### Crystals of space group P2_1/c: calculated mean nearest-neighbour distance, density and minimum direct gap

Using Quantum ESPRESSO with vdW-DF3-opt2, the mean nearest-neighbour distance, density and minimum direct gap were calculated for 9 crystals of space group P2_1/c, and the table below presents them side by side. Mean atomic mass is included for comparison, but it comes from the formula and not from the calculations.

```
crystal  mean nearest-neighbour distance (Å)  density (g/cm³)  minimum direct gap (eV)  mean atomic mass (u)
HfSe2                                 2.6699            8.173                     0.94                   112
HfO2                                  2.0788           10.117                     4.11                    70
C5Br4                                 1.6201            3.368                     1.79                    42
HgH6C2                                1.2177            3.974                     4.13                    26
C5Cl4                                 1.5436            2.131                     2.07                    22
CdH6C2                                1.2202            2.546                     3.77                    16
C5F4                                  1.3559            2.120                     2.92                    15
H4C5                                  1.1340            1.304                     3.03                     7
MgH6C2                                1.2301            1.195                     3.49                     6
```

The two ends of the table in density are HfO2, with 10.117 g/cm³, and MgH6C2, with 1.195 g/cm³, the former having the highest density and the latter the lowest density. Crystals with a higher density tend to have a higher mean atomic mass as well, although this is a tendency rather than a strict rule. A counterexample is provided by HfO2, whose density of 10.117 g/cm³ is higher than the 8.173 g/cm³ of HfSe2, while its mean atomic mass (70 u) is nevertheless lower than the 112 u of HfSe2. Density is the mean atomic mass divided by the volume per atom, and this explains why HfSe2 is less dense than HfO2 despite its heavier atoms. Those atoms take up more room, 22.8 Å³ as opposed to 11.5 Å³, and the larger volume outweighs the higher mass. Along C5F4 2.120 g/cm³, C5Cl4 2.131 g/cm³, C5Br4 3.368 g/cm³, where only one element changes down its group, the density increases from each crystal to the next.